# Crystals that contain aluminium, with calculated minimum direct gap and mean nearest-neighbour distance

Calculations with PBEsol in VASP gave the minimum direct gap and mean nearest-neighbour distance of 9 crystals that contain aluminium, which are collected in the table.

| crystal | structure | minimum direct gap (eV) | mean nearest-neighbour distance (Å) |
|---|---|---|---|
| AlPO4 | P3_121 | 5.737 | 1.5696 |
| Al7BN8 | Pm | 4.246 | 1.8080 |
| RbKAl2Ge2O8 | P3 | 3.764 | 1.9310 |
| Sc3Al4GaN8 | Cm | 3.203 | 1.9328 |
| KTi2AlO6 | Amm2 | 3.165 | 1.8608 |
| Sc3AlIn2N6 | C2/m | 1.314 | 2.1797 |
| Al2InAs3 | Cm | 1.044 | 2.4835 |
| Al3In2Sb3As2 | Cm | 0.413 | 2.5902 |
| Al5In2Sb5P2 | Cm | 0.406 | 2.5483 |

Among these crystals the mean nearest-neighbour distance is largest for Al3In2Sb3As2 (2.5902 Å) and smallest for AlPO4 (1.5696 Å). As a tendency, the crystals whose minimum direct gap is larger show a smaller mean nearest-neighbour distance. An exception is found in RbKAl2Ge2O8 and KTi2AlO6: the minimum direct gap of RbKAl2Ge2O8 is larger (3.764 eV against 3.165 eV), but its mean nearest-neighbour distance of 1.9310 Å is larger than the 1.8608 Å of KTi2AlO6.